The table lists the elastic constant C33, minimum optical phonon frequency, elastic constant C12 and elastic constant C44 of 8 crystals of space group P3m1, calculated with SevenNet-0 in SevenNet 0.13.0.

```json
[
  {"crystal": "TiWC", "C33 (GPa)": 392.4, "min. optical phonon at Γ (cm⁻¹)": 188.0, "C12 (GPa)": 142.5, "C44 (GPa)": 74.8},
  {"crystal": "ScAlInN3", "C33 (GPa)": 365.1, "min. optical phonon at Γ (cm⁻¹)": 110.0, "C12 (GPa)": 136.7, "C44 (GPa)": 77.5},
  {"crystal": "InNiAu", "C33 (GPa)": 107.8, "min. optical phonon at Γ (cm⁻¹)": 42.6, "C12 (GPa)": 117.6, "C44 (GPa)": 5.7},
  {"crystal": "MgCuO2", "C33 (GPa)": 109.6, "min. optical phonon at Γ (cm⁻¹)": 50.1, "C12 (GPa)": 116.9, "C44 (GPa)": 20.5},
  {"crystal": "In2CuAg", "C33 (GPa)": 73.8, "min. optical phonon at Γ (cm⁻¹)": 33.3, "C12 (GPa)": 50.9, "C44 (GPa)": 0.3},
  {"crystal": "Al2GaBAs4", "C33 (GPa)": 149.3, "min. optical phonon at Γ (cm⁻¹)": 51.1, "C12 (GPa)": 48.1, "C44 (GPa)": 26.9},
  {"crystal": "Zn4TeSe2S", "C33 (GPa)": 95.7, "min. optical phonon at Γ (cm⁻¹)": 35.6, "C12 (GPa)": 46.3, "C44 (GPa)": 17.3},
  {"crystal": "Cd2TeSe", "C33 (GPa)": 59.2, "min. optical phonon at Γ (cm⁻¹)": 32.9, "C12 (GPa)": 30.9, "C44 (GPa)": 9.3}
]
```

Values of the elastic constant C44 lie between 0.3 GPa, for In2CuAg, and 77.5 GPa, for ScAlInN3. A higher elastic constant C44 is, in most cases, accompanied by a higher minimum optical phonon frequency. ScAlInN3 departs from this trend. Its elastic constant C44 is higher than that of TiWC (77.5 GPa against 74.8 GPa), yet its minimum optical phonon frequency is lower (110.0 cm⁻¹ against 188.0 cm⁻¹).